For 14 crystals of space group P3m1, the minimum optical phonon frequency, maximum zone-centre phonon frequency without LO shift and density were calculated with PET-OMAD-S in UPET 0.3.1, and the table gathers the results. The mean atomic mass is not a calculated result. It follows directly from the chemical formula.

```
crystal     min. optical phonon at Γ (cm⁻¹)  max. phonon at Γ, no LO shift (cm⁻¹)  mean atomic mass (u)  density (g/cm³)
GaBN2                                 256.0                                1028.4                  27.1              5.2
NbVB                                  227.2                                 633.9                  51.6              6.7
TaWN                                   82.6                                 560.7                 126.3             16.7
Sc2GaInN4                              69.1                                 650.2                  41.3              5.0
ScIn2N3                                68.8                                 605.7                  52.8              5.8
SiGe7                                  49.5                                 379.3                  67.1              5.0
ReMo                                   42.9                                 233.1                 141.1             15.5
GePb2C                                 38.2                                 430.6                 124.8              8.4
Ga5InAs5N                              33.6                                 517.9                  71.0              5.5
AlGa5In2P8                             31.9                                 432.6                  53.3              4.1
AlGa5Sb6                               28.0                                 317.9                  92.2              5.3
Al2In6AsP7                             27.4                                 423.0                  64.7              4.4
Ge11Pb                                 23.4                                 272.8                  83.8              5.8
NbAl2Si5C4                            -26.9                                 707.5                  27.9              4.1
```

ReMo has the lowest maximum zone-centre phonon frequency without LO shift in the set, 233.1 cm⁻¹, while that of GaBN2 is the highest, at 1028.4 cm⁻¹. A higher mean atomic mass generally goes with a lower maximum zone-centre phonon frequency without LO shift here, although individual crystals may not follow it. TaWN and SiGe7 do not fit the pattern. The mean atomic mass of TaWN, 126.3 u, is higher than that of SiGe7, 67.1 u, but its maximum zone-centre phonon frequency without LO shift is higher: 560.7 cm⁻¹ versus 379.3 cm⁻¹. The 5 crystals that contain nitrogen have a mean maximum zone-centre phonon frequency without LO shift of 672.6 cm⁻¹, against 425.6 cm⁻¹ for the rest. Where the table lists a frequency below zero, the frequency is in fact imaginary. The structure in this form is therefore not stable.